## Films with (11-20) faces, with calculated mean nearest-neighbour distance and density of states near the Fermi level

The table below lists the mean nearest-neighbour distance and density of states near the Fermi level of 10 films with (11-20) faces, all calculated with PBEsol in Quantum ESPRESSO 7.5.

```
crystal         crystal structure                    film  mean nearest-neighbour distance (Å)  DOS within 0.2 eV of the Fermi level (states/eV per atom)
NbN(11-20)                WC type                   7.4 Å                               2.1303                                                      0.549
MnNiAs2(11-20)                  –  7 Å, Mn at the surface                               2.3853                                                      0.674
S(11-20)                    Pm-3m                  12.5 Å                               2.4555                                                      0.469
MoB2(11-20)                P6/mmm                   4.5 Å                               1.9339                                                      0.584
CoAgSi4(11-20)               R-3m                   3.8 Å                               2.2701                                                      0.592
TaN(11-20)                WC type                   5.9 Å                               2.1010                                                      0.561
PdRuSi4(11-20)               R-3m                   8.0 Å                               2.4364                                                      0.561
NiSe(11-20)                   R3m                   4.9 Å                               2.3251                                                      0.720
TaNbC(11-20)                 P3m1                   6.2 Å                               2.1028                                                      0.920
SrAl2(11-20)               P6/mmm                  13.9 Å                               2.8963                                                      0.747
```

Of all entries, TaNbC(11-20) shows the highest density of states near the Fermi level (0.920 states/eV per atom). At the other end stands S(11-20), with 0.469 states/eV per atom. The densities of states near the Fermi level and mean nearest-neighbour distances listed here do not follow each other in any evident way.